Table of calculated distance to the site's neighbours and density of states near the Fermi level: point defects in crystals that contain germanium

Listed below are the distance to the site's neighbours and density of states near the Fermi level of 11 point defects in crystals that contain germanium, as calculated with PBE in CP2K 2026.2.

| crystal | crystal structure | defect | mean distance to neighbours (Å) | DOS within 0.4 eV of the Fermi level (states/eV per atom) |
|---|---|---|---|---|
| Ca2CdGe | Fmmm | 12.5% Hf | 3.340 | 0.47 |
| HfTiGe2 | Pmma | 25% Zr | 2.972 | 0.55 |
| HfGe2 | Cmcm | 5% Bi | 2.926 | 0.33 |
| Zr4Co7Ge6 | Im-3m | 25% Hf | 2.806 | 0.53 |
| Pt2SiGe | P2_1/m | 25% Zn | 2.757 | 0.30 |
| SiGe2Sn3 | P3m1 | 12.5% P | 2.680 | 0.14 |
| Si2Ge3Sn5 | Cm | 16.7% Al | 2.601 | 0.16 |
| Ge5Sn3 | Pm | 8.33% Ga | 2.523 | 0.12 |
| Si2Ge7Sn | R3m | 16.7% Ga | 2.494 | 0.11 |
| Ge4Sn | C2/m | 12.5% P | 2.485 | 0.17 |
| Ge3C | P-4m2 | 4.17% Ga | 2.147 | 0.11 |

- A mean density of states near the Fermi level of 0.14 states/eV per atom is obtained for the 5 crystals that contain tin, and one of 0.38 states/eV per atom for the rest.
- In most cases, the distance to the site's neighbours is larger where the density of states near the Fermi level is higher.
- One deviation is seen for Ge4Sn with 12.5% P compared with SiGe2Sn3 with 12.5% P: the density of states near the Fermi level is higher for Ge4Sn with 12.5% P (0.17 states/eV per atom) than for SiGe2Sn3 with 12.5% P (0.14 states/eV per atom), whereas the distance to the site's neighbours of Ge4Sn with 12.5% P (2.485 Å) is smaller than that of SiGe2Sn3 with 12.5% P (2.680 Å).